Using UPET 0.3.1, the distance to the site's neighbours and change in volume per atom were calculated at the PET-OMat-S+D3(BJ) level for 15 phosphorus-doped crystals, and the values are summarised in the following table.

| crystal | crystal structure | defect | mean distance to neighbours (Å) | change in volume (%) |
|---|---|---|---|---|
| Sb3TeSe2 | P-3m1 | P-doped, cell of 48 atoms | 2.9635 | −1.3 |
| BiSbTeSe2 | R3m | P-doped, cell of 35 atoms | 2.9593 | −2.0 |
| SbAs3Te6 | P2_1/m | P-doped, cell of 40 atoms | 2.7874 | −0.3 |
| BiSb3Te5Se | R3m | P-doped, cell of 30 atoms | 2.6600 | −1.7 |
| SnSeS | P2_1/m | P-doped, cell of 24 atoms | 2.6108 | −3.6 |
| HfSn3Se6S2 | P3m1 | P-doped, cell of 36 atoms | 2.5719 | −1.4 |
| InAs | I-4m2 | P-doped, −3% biaxial strain in the (001) plane, cell of 32 atoms | 2.5488 | −0.5 |
| Cd4Te3Se | P3m1 | P-doped, cell of 32 atoms | 2.4926 | −1.8 |
| AlInS3 | R3c | P-doped, cell of 30 atoms | 2.4871 | 0.6 |
| MoSeS | P6_3mc | P-doped, cell of 24 atoms | 2.4339 | −0.4 |
| ZnCd2SeS2 | Imm2 | P-doped, cell of 30 atoms | 2.3880 | −0.6 |
| Ga2SeS | P-6m2 | P-doped, cell of 32 atoms | 2.3333 | −0.5 |
| AlClO | Pmmn | P-doped, cell of 24 atoms | 2.2984 | 7.3 |
| Li2O | Pnma | P-doped, cell of 48 atoms | 2.2611 | 7.1 |
| C | diamond | P-doped, cell of 54 atoms | 1.6945 | 2.4 |

In general, the change in volume per atom tends to be smaller where the distance to the site's neighbours is larger. P-doped SbAs3Te6 and P-doped Cd4Te3Se depart from this pattern: with 2.7874 Å against 2.4926 Å, P-doped SbAs3Te6 has the larger distance to the site's neighbours, yet its change in volume per atom of −0.3 % is larger than the −1.8 % found for P-doped Cd4Te3Se.

P-doped AlClO shows the largest change in volume per atom (7.3 %) and P-doped SnSeS the smallest (−3.6 %). P-doped Ga2SeS and P-doped AlClO are almost indistinguishable in distance to the site's neighbours (2.3333 Å against 2.2984 Å), yet their change in volume per atom differs substantially, being −0.5 % for P-doped Ga2SeS and 7.3 % for P-doped AlClO.